**A table of crystals of space group P1 that contain tellurium: density and volume per atom**

Using PBEsol in GPAW, we calculated the density and volume per atom of 13 crystals of space group P1 that contain tellurium, and the results are collected in the table below. The mean atomic mass is given by the formula of each crystal, not by the calculations.

| crystal | mean atomic mass (u) | density (g/cm³) | volume per atom (Å³) |
|---|---|---|---|
| Li2AlGaTe2Se2 | 65.5 | 4.2 | 26.111 |
| Al2CuAgTe4 | 92.0 | 5.4 | 28.475 |
| GeSnSb2Te5 | 119.2 | 6.4 | 30.932 |
| Zn2Cd2SnTe5 | 111.2 | 5.7 | 32.178 |
| TeSe5 | 87.1 | 5.8 | 25.123 |
| Ge6TeSe3S2 | 72.0 | 5.5 | 21.879 |
| Cu2HgSiTe3Se | 102.2 | 6.5 | 26.083 |
| ZrVTeS7 | 49.4 | 4.3 | 19.193 |
| Li4Al2Ga2Te5Se3 | 68.5 | 4.2 | 26.919 |
| ZnCd2Hg3Te6 | 138.1 | 6.9 | 33.066 |
| ZrVTe3S5 | 68.5 | 5.2 | 21.974 |
| LiZnPTeSe3 | 66.8 | 4.3 | 25.635 |
| GaIn3Te3Se | 109.5 | 6.8 | 26.765 |

Where the volume per atom is larger, the mean atomic mass is usually higher as well. The trend is not without exceptions. The volume per atom of Li2AlGaTe2Se2 is larger than that of Ge6TeSe3S2, 26.111 Å³ compared with 21.879 Å³, but the mean atomic mass of Li2AlGaTe2Se2 is lower: 65.5 u against 72.0 u. A similar volume per atom need not mean a similar mean atomic mass. Li2AlGaTe2Se2 and Cu2HgSiTe3Se are all but level on volume per atom, at 26.111 Å³ and 26.083 Å³, but their mean atomic mass comes to 65.5 u and 102.2 u respectively.